Each row of the table is one of 14 films with (001) faces. The columns hold minimum direct gap, ionisation energy and electron affinity. These were obtained from calculations with PBEsol in SIESTA 5.4.2. The structures used here come from a prior relaxation with PBE.

```
crystal       crystal structure             film  minimum direct gap (eV)  ionisation energy (eV)  electron affinity (eV)
ZnWO4(001)                 P2/c            5.0 Å                      3.8                    7.67                     3.9
MgWO4(001)                 P2/c           10.0 Å                      3.6                    7.53                     4.1
CaWO4(001)               I4_1/a           11.5 Å                      3.8                    7.44                     3.6
HfSnO4(001)              P2_1/c            8.1 Å                      2.1                    6.43                     4.4
ScTaO4(001)                P2/c            7.7 Å                      2.9                    6.28                     3.4
PbSeO3(001)              P2_1/m            6.4 Å                      3.8                    5.92                     2.2
Ag2Se(001)           P2_12_12_1            7.7 Å                      0.6                    5.19                     4.7
Ge(001)                P4_32_12  9.0 Å, H-capped                      1.4                    5.04                     3.7
CsGaS2(001)                C2/c           11.0 Å                      2.8                    4.97                     2.2
In2MoO6(001)           P4_2/mnm            9.6 Å                      1.3                    4.71                     3.5
Y2HfO5(001)                Cmcm           16.3 Å                      3.8                    4.23                     0.6
ZrHfO4(001)                P2_1           15.9 Å                      3.3                    4.18                     1.0
LuNbO4(001)                P2_1            5.3 Å                      2.7                    3.76                     1.4
NaSb(001)                P2_1/c           16.7 Å                      0.7                    3.19                     2.6
```

As a rule, the ionisation energy is higher in crystals whose electron affinity is larger. The tendency does not hold for every pair. For Ag2Se(001), the electron affinity is larger than for CaWO4(001) (4.7 eV and 3.6 eV), but the ionisation energy is lower (5.19 eV and 7.44 eV).